# Table: Poisson's ratio, Young's modulus and transverse speed of sound of crystals of two elements

The table below lists the Poisson's ratio, Young's modulus and transverse speed of sound of 9 crystals of two elements, calculated with PBEsol in VASP.

```
crystal	Poisson's ratio	Young's modulus (GPa)	transverse speed of sound (km/s)
CoSi (C2/m)	0.2920	290	4.1
NbSb2 (C2/m)	0.2151	186	3.0
Ti3Al (P6_3/mmc)	0.2878	155	3.7
InBr (Cmcm)	0.3095	26	1.4
ThNi2 (cubic Laves)	0.3577	124	1.9
MgCd (P4/mmm)	0.3895	33	1.5
Cd3Pb (Cu3Au type)	0.4129	28	1.0
Si7Sn (Amm2)	0.2387	130	4.2
LuGa3 (Cu3Au type)	0.2599	113	2.2
```

Crystals with a higher Poisson's ratio tend to have a lower transverse speed of sound, although the trend is not perfect. CoSi and NbSb2 go against this tendency. The Poisson's ratio is higher for CoSi (0.2920) than for NbSb2 (0.2151), whereas the transverse speed of sound of CoSi, 4.1 km/s, is higher than that of NbSb2, 3.0 km/s. At the top of the range for Poisson's ratio is Cd3Pb, with 0.4129. At the bottom is NbSb2, with 0.2151.